### Table of net spin moment per atom and density of states near the Fermi level, crystals of space group P-3m1

Calculated values of net spin moment per atom and density of states near the Fermi level for 6 crystals of space group P-3m1 follow. Method: WC. Program: SIESTA 5.4.2. Structures: relaxed with PBEsol before these calculations.

| crystal | net moment per atom (μB) | DOS within 0.2 eV of the Fermi level (states/eV per atom) |
|---|---|---|
| CdCu2SnO4 | 0.0 | 0.556 |
| Ba2VGeS6 | 0.1 | 0.354 |
| Ba2VCrS6 | 0.3 | 0.369 |
| CrNiSe2 | 0.6 | 0.594 |
| CoCuPd | 0.6 | 0.926 |
| CrPtTe2 | 0.8 | 0.640 |

A higher density of states near the Fermi level mostly goes with a larger net spin moment per atom in this table. Compare CdCu2SnO4 and Ba2VGeS6: density of states near the Fermi level 0.556 states/eV per atom against 0.354 states/eV per atom, net spin moment per atom 0.0 μB against 0.1 μB. Despite the higher density of states near the Fermi level, CdCu2SnO4 has the smaller net spin moment per atom. For CoCuPd the density of states near the Fermi level is 0.926 states/eV per atom, the highest density of states near the Fermi level listed. For Ba2VGeS6 it is 0.354 states/eV per atom, the lowest density of states near the Fermi level listed.